This page collects 8 crystals of space group P3m1 together with their maximum zone-centre phonon frequency without LO shift, mean nearest-neighbour distance and minimum optical phonon frequency, which we calculated with PBE+D3(BJ) using VASP 6.6.1.

| crystal | max. phonon at Γ, no LO shift (cm⁻¹) | mean nearest-neighbour distance (Å) | min. optical phonon at Γ (cm⁻¹) |
|---|---|---|---|
| MgSiN2 | 1043.5 | 1.782 | 204 |
| MgGeN2 | 808.6 | 1.880 | 155 |
| MgSnN2 | 652.8 | 2.050 | 126 |
| ZnSnO2 | 479.8 | 2.068 | 52 |
| Mo2TeSe3 | 342.9 | 2.562 | 31 |
| WMoTeSe3 | 343.0 | 2.567 | 29 |
| Mo4Se3S5 | 460.0 | 2.443 | 22 |
| Ga2In2TeSe3 | 256.8 | 2.604 | 19 |

On the whole, the mean nearest-neighbour distance runs against the minimum optical phonon frequency: where the minimum optical phonon frequency is higher, the mean nearest-neighbour distance tends to be smaller. Mo2TeSe3 and Mo4Se3S5 break the pattern: Mo2TeSe3 has the higher minimum optical phonon frequency of the two (31 cm⁻¹ versus 22 cm⁻¹), and still its mean nearest-neighbour distance (2.562 Å) is larger than that of Mo4Se3S5 (2.443 Å). Looking at the minimum optical phonon frequency, the values span from 19 cm⁻¹ for Ga2In2TeSe3 to 204 cm⁻¹ for MgSiN2.